Crystals of space group Cm that contain tellurium and their calculated volume per atom, formation energy, density and minimum direct gap

The table lists the volume per atom, formation energy, density and minimum direct gap of 18 crystals of space group Cm that contain tellurium, as calculated with PBEsol in VASP.

```
crystal      volume per atom (Å³)  formation energy (eV/atom)  density (g/cm³)  minimum direct gap (eV)
SbAs3Te5Se                  27.42                      −0.054            6.441                      0.3
Cd3HgTe4                    34.31                      −0.313            6.342                      0.2
Zn3CdHgTe5                  30.35                      −0.337            6.276                      0.6
Cd5HgTe5S                   32.55                      −0.356            6.091                      0.3
Sn2Pb3Te4Se                 31.53                      −0.361            7.628                      0.2
Cd3Te2Se                    32.11                      −0.431            5.787                      0.5
Pb7Te3Se3S                  30.19                      −0.447            8.260                      0.3
Zn4Te3S                     25.64                      −0.461            5.476                      0.6
MgCd3Te4                    34.03                      −0.484            5.318                      1.0
MgZn3Te4                    29.30                      −0.486            5.178                      1.3
Zn3CdTe2SeS                 25.63                      −0.499            5.466                      0.7
Cd10TeSe8S                  28.43                      −0.539            5.595                      0.3
Mg3Cd3Te5Se                 32.64                      −0.636            4.779                      1.2
CaMg2CdTe4                  35.90                      −0.817            4.114                      1.8
Mg5Te3Se2                   30.27                      −0.967            3.633                      2.1
Mg10TeSe8S                  26.40                      −1.186            3.254                      1.8
Mg4TeS3                     24.89                      −1.228            2.677                      1.9
KPTeH2O3                    16.26                      −1.445            3.162                      3.0
```

Crystals with a higher formation energy tend to have a higher density as well. One exception concerns Zn3CdHgTe5 and Pb7Te3Se3S. The formation energy is higher for Zn3CdHgTe5 (−0.337 eV/atom) than for Pb7Te3Se3S (−0.447 eV/atom), while the density of Zn3CdHgTe5, at 6.276 g/cm³, is lower than that of Pb7Te3Se3S, at 8.260 g/cm³.

The tendency is also not followed by MgCd3Te4 relative to Cd10TeSe8S. At −0.484 eV/atom, the formation energy of MgCd3Te4 is higher than that of Cd10TeSe8S (−0.539 eV/atom), whereas the density of MgCd3Te4, at 5.318 g/cm³, is lower than that of Cd10TeSe8S, at 5.595 g/cm³. Among these crystals, the formation energy of SbAs3Te5Se is the highest, at −0.054 eV/atom. That of KPTeH2O3 is the lowest, at −1.445 eV/atom.